Computed maximum atomic spin moment and degree of spin polarisation near the Fermi level across crystals of space group F-43m

The table lists maximum atomic spin moment and degree of spin polarisation near the Fermi level for 9 crystals of space group F-43m, calculated with PBE in GPAW. The crystal structures come from an earlier relaxation with PBEsol.

\begin{tabular}{lrr}
\hline
crystal & max. spin moment of an atom (μB) & degree of spin polarisation (\%) \\
\hline
MnAlFePt & 2.87 & 86.63 \\
FeCoNi2 & 2.64 & 66.74 \\
Fe2NiSi & 2.47 & 49.13 \\
MnAlFeCo & 2.30 & 96.52 \\
LaScFe4 & 1.93 & 24.21 \\
CoCuAgSn & 0.68 & 34.30 \\
Co4WMo & 0.43 & 13.94 \\
AlCo4W & 0.32 & 12.34 \\
TaCo4W & 0.14 & 8.27 \\
\hline
\end{tabular}

As a rule, where the degree of spin polarisation near the Fermi level is higher, the maximum atomic spin moment is larger too. Exceptions exist, among them MnAlFeCo and FeCoNi2. The degree of spin polarisation near the Fermi level of MnAlFeCo is higher (96.52 % versus 66.74 %), while its maximum atomic spin moment is smaller (2.30 μB versus 2.64 μB).